### Results for crystals of four elements: minimum direct gaps

Values of minimum direct gaps were calculated for 13 crystals of four elements using revTPSS in VASP and are tabulated here. All structures had previously been relaxed with PBE. The column for mean atomic mass is derived from the formula of each crystal and involves no calculation.

| crystal | structure | mean atomic mass (u) | minimum direct gap (eV) |
|---|---|---|---|
| Ga2In4As3P3 | Cm | 76.37 | 0.2 |
| GaInAsP | R3m | 72.61 | 0.3 |
| YSc4B2N7 | Cm | 27.74 | 0.8 |
| Sc4InB2N7 | Cm | 29.59 | 0.9 |
| BaPbAsI | Pmm2 | 136.59 | 0.9 |
| Ti2SnPb3O9 | Pmm2 | 65.34 | 1.9 |
| ScAlBN3 | P3m1 | 20.79 | 2.2 |
| SrTiAl2O6 | Imm2 | 28.54 | 2.2 |
| Ba2ZrTiO6 | Fm-3m | 50.97 | 2.4 |
| HfTi2Pb3O9 | Pmm2 | 69.32 | 2.4 |
| ZrTiPb2O6 | Pmm2 | 64.95 | 2.4 |
| HfTiPb2O6 | Pmm2 | 73.68 | 2.4 |
| Hf2TiSnO8 | P-42m | 54.30 | 3.4 |

Across the table, Hf2TiSnO8 is at the top end of the minimum direct gap range with 3.4 eV, and Ga2In4As3P3 is at the bottom end with 0.2 eV. Knowing the minimum direct gap of a crystal here says little about its mean atomic mass. Of the crystals listed, 3 contain indium. Their mean minimum direct gap is 0.5 eV, while the others average 2.1 eV.